Using VASP 6.6.1 and r2SCAN, we determined the mean nearest-neighbour distance, density and formation energy of 12 crystals that contain silver. The table summarizes these results.

| crystal | mean nearest-neighbour distance (Å) | density (g/cm³) | formation energy (eV/atom) |
|---|---|---|---|
| Ag2AuSn (P-6m2) | 2.9117 | 11.30 | 0.1077 |
| Ag9AuBi2 (Cmmm) | 2.9197 | 11.30 | 0.0563 |
| InNi2Ag (Heusler) | 2.6501 | 9.85 | 0.0219 |
| Zn2Ag (P6_3/mmc) | 2.6172 | 8.78 | -0.0282 |
| In4Ag3 (Amm2) | 2.9288 | 8.52 | 0.0008 |
| InAgO (Cmme) | 2.1508 | 6.90 | -0.3818 |
| LaAgSe2 (P2_12_12_1) | 2.7804 | 6.05 | -1.4913 |
| Al6Cu5Ag (Pmmm) | 2.5995 | 5.96 | -0.1295 |
| CdAg2SnTe2Se2 (Ama2) | 2.6784 | 5.71 | -0.2540 |
| Ca3Ag3AsP2 (P-62m) | 2.7775 | 5.24 | -0.8813 |
| CsKAgAuCl6 (F-43m) | 2.7493 | 4.30 | -1.2265 |
| Na3AgC2O6 (P-6m2) | 1.6787 | 3.40 | -1.6199 |

Of the crystals listed, Ag2AuSn had the highest formation energy (0.1077 eV/atom) and Na3AgC2O6 the lowest (-1.6199 eV/atom). A higher formation energy was, as a rule, accompanied by a higher density. The tendency did not hold for Al6Cu5Ag compared with InAgO: with a higher formation energy (-0.1295 eV/atom against -0.3818 eV/atom), Al6Cu5Ag had a lower density, 5.96 g/cm³ against 6.90 g/cm³. CdAg2SnTe2Se2 and LaAgSe2 formed a further exception: the formation energy of CdAg2SnTe2Se2 was higher (-0.2540 eV/atom against -1.4913 eV/atom), whereas its density was lower (5.71 g/cm³ against 6.05 g/cm³).